Computed elastic constant C12, volume per atom and elastic constant C11 for crystals that contain rubidium

The table below gives the elastic constant C12, volume per atom and elastic constant C11 of 8 crystals that contain rubidium. All values were obtained from SevenNet-0 calculations carried out in SevenNet.

<table>
<tr><th>crystal</th><th>structure</th><th>C12 (GPa)</th><th>volume per atom (Å³)</th><th>C11 (GPa)</th></tr>
<tr><td>Rb2O</td><td>antifluorite</td><td>-1.0</td><td>26.861</td><td>57.7</td></tr>
<tr><td>RbAuC2N2</td><td>R-3</td><td>3.8</td><td>27.591</td><td>10.4</td></tr>
<tr><td>CsRb3I2Br2</td><td>I4/mmm</td><td>4.9</td><td>50.349</td><td>24.9</td></tr>
<tr><td>Rb2IBr</td><td>P4/mmm</td><td>5.4</td><td>40.955</td><td>27.2</td></tr>
<tr><td>Rb2SiF6</td><td>Fm-3m</td><td>12.4</td><td>17.663</td><td>28.1</td></tr>
<tr><td>RbIF2</td><td>R-3m</td><td>18.0</td><td>25.610</td><td>15.1</td></tr>
<tr><td>Rb2PbSeSO6</td><td>R-3m</td><td>23.4</td><td>19.174</td><td>53.7</td></tr>
<tr><td>RbMgF3</td><td>cubic perovskite</td><td>41.7</td><td>14.085</td><td>105.2</td></tr>
</table>

At 50.349 Å³, the volume per atom of CsRb3I2Br2 is the largest in the set. The smallest value, 14.085 Å³, belongs to RbMgF3. In general, the elastic constant C12 tends to be lower where the volume per atom is larger.

The comparison of CsRb3I2Br2 with Rb2O runs counter to this trend. Although CsRb3I2Br2 has the larger volume per atom of the two (50.349 Å³ against 26.861 Å³), its elastic constant C12 is higher (4.9 GPa against -1.0 GPa). The 3 crystals that contain iodine have a mean volume per atom of 38.971 Å³, compared with 21.075 Å³ for the remainder.